Effective electron mass and effective hole mass across crystals of space group Cc

For 8 crystals of space group Cc, we calculated the effective electron mass and effective hole mass. The calculations used r2SCAN and were carried out in VASP 6.6.1. The atomic positions and cells come from an earlier relaxation with PBEsol. Unlike the other columns, the mean atomic mass is not a calculated value. It is read off the formula.

```
crystal    electron mass (mₑ)  hole mass (mₑ)  mean atomic mass (u)
Sr2SeSO2                 0.70             1.4                 53.04
GeCN2O                   0.68             2.3                 25.73
Si5GeN8                  0.48             1.4                 23.22
Mg2SiGeO6                0.44             2.3                 24.53
SiGeP2O                  0.40             0.7                 35.73
Si3Ge3N8                 0.38             1.4                 29.59
SiGeAs2O                 0.35             0.5                 53.31
AlGaInAs3                0.07             0.2                 72.72
```

The mean atomic mass barely separates Sr2SeSO2 (53.04 u) from SiGeAs2O (53.31 u). The effective hole mass does, at 1.4 mₑ and 0.5 mₑ. Crystals with a higher mean atomic mass tend to have a smaller effective hole mass. The tendency does not hold for GeCN2O and Si5GeN8. Of the two, GeCN2O has the higher mean atomic mass, at 25.73 u compared with 23.22 u. But its effective hole mass of 2.3 mₑ is larger than the 1.4 mₑ of Si5GeN8. The mean effective hole mass comes to 1.7 mₑ for the 3 crystals that contain nitrogen. It comes to 1.0 mₑ for all the others.